Below you will find 12 crystals of space group Cm, together with their volume per atom and formation energy. These numbers were calculated using CP2K and PBE. Only the mean atomic mass column was not calculated in this way: it is taken from the formula.

```json
[
  {"crystal": "CoNi2RuSi8", "volume per atom (Å³)": 13.67, "mean atomic mass (u)": 41.84, "formation energy (eV/atom)": -0.34},
  {"crystal": "Al5CoAg", "volume per atom (Å³)": 15.33, "mean atomic mass (u)": 43.10, "formation energy (eV/atom)": -0.10},
  {"crystal": "Si11C", "volume per atom (Å³)": 18.48, "mean atomic mass (u)": 26.75, "formation energy (eV/atom)": 0.13},
  {"crystal": "Si10GeC", "volume per atom (Å³)": 18.75, "mean atomic mass (u)": 30.46, "formation energy (eV/atom)": 0.16},
  {"crystal": "Si11Ge", "volume per atom (Å³)": 20.66, "mean atomic mass (u)": 31.80, "formation energy (eV/atom)": 0.01},
  {"crystal": "Si3Sn5C2", "volume per atom (Å³)": 21.50, "mean atomic mass (u)": 70.18, "formation energy (eV/atom)": 0.46},
  {"crystal": "Bi2CS", "volume per atom (Å³)": 21.93, "mean atomic mass (u)": 115.51, "formation energy (eV/atom)": 0.62},
  {"crystal": "GaIn5As3P3", "volume per atom (Å³)": 27.25, "mean atomic mass (u)": 80.13, "formation energy (eV/atom)": -0.26},
  {"crystal": "Sr2Ge2As3Cl3", "volume per atom (Å³)": 28.08, "mean atomic mass (u)": 65.16, "formation energy (eV/atom)": -0.96},
  {"crystal": "Al2Ga3InSb4As2", "volume per atom (Å³)": 29.12, "mean atomic mass (u)": 84.57, "formation energy (eV/atom)": -0.19},
  {"crystal": "AlGa5Sb6", "volume per atom (Å³)": 30.43, "mean atomic mass (u)": 92.18, "formation energy (eV/atom)": -0.18},
  {"crystal": "Sn2Bi2Se5", "volume per atom (Å³)": 30.96, "mean atomic mass (u)": 116.69, "formation energy (eV/atom)": -0.37}
]
```

The volume per atom ranges from 13.67 Å³ for CoNi2RuSi8 up to 30.96 Å³ for Sn2Bi2Se5. As a rule, crystals with a larger volume per atom also have a higher mean atomic mass, though there are exceptions. Compared with CoNi2RuSi8, Si11C has the larger volume per atom (18.48 Å³ against 13.67 Å³), yet its mean atomic mass of 26.75 u is lower than the 41.84 u of CoNi2RuSi8. The volume per atom of Si3Sn5C2 is 21.50 Å³, very close to the 21.93 Å³ of Bi2CS. Their mean atomic mass, on the other hand, is quite different, at 70.18 u and 115.51 u. The mean volume per atom is 28.93 Å³ for the 3 crystals that contain gallium, and 21.04 Å³ for those that do not.